**Survey of net spin moment per atom and volume per atom across crystals of space group Im-3m**

The table below lists the net spin moment per atom and volume per atom of 18 crystals of space group Im-3m, calculated with PBE+U in VASP. The mean atomic mass is determined by the formula of each crystal and is therefore independent of the calculations.

\begin{tabular}{lrrr}
\hline
crystal & mean atomic mass (u) & net moment per atom (μB) & volume per atom (Å³) \\
\hline
Gd3Al2Ni6 & 80 & 2.03 & 16.4 \\
Eu3Ni6Si2 & 79 & 1.98 & 16.5 \\
Li2Eu3Ni6 & 75 & 1.95 & 16.7 \\
Na16Eu6C & 56 & 1.94 & 37.8 \\
Eu4CoSn12 & 123 & 1.74 & 27.0 \\
Eu4Zn12Pd & 88 & 1.74 & 21.0 \\
Eu4Rh7As6 & 105 & 1.62 & 18.6 \\
Eu4Ir7As6 & 141 & 1.62 & 18.6 \\
Mn3AsF12 & 29 & 0.88 & 16.1 \\
Ba4Mn3MoO12 & 50 & 0.55 & 13.2 \\
Ni3BiF12 & 38 & 0.31 & 15.9 \\
Fe3SbF12 & 32 & 0.31 & 16.4 \\
Fe3BiF12 & 38 & 0.31 & 17.0 \\
Rb4MgCo3F12 & 39 & 0.15 & 14.4 \\
Na4ZnNi3F12 & 28 & 0.10 & 12.8 \\
K4ZnNi3F12 & 31 & 0.10 & 13.6 \\
Rb4ZnNi3F12 & 41 & 0.10 & 14.2 \\
Ba4V3AgO12 & 50 & 0.00 & 13.6 \\
\hline
\end{tabular}

In the majority of cases, the crystals of larger net spin moment per atom are also those of larger volume per atom. An exception is Gd3Al2Ni6. Its net spin moment per atom (2.03 μB) is larger than that of Eu4Rh7As6 (1.62 μB), yet its volume per atom, 16.4 Å³, is smaller than the 18.6 Å³ of Eu4Rh7As6.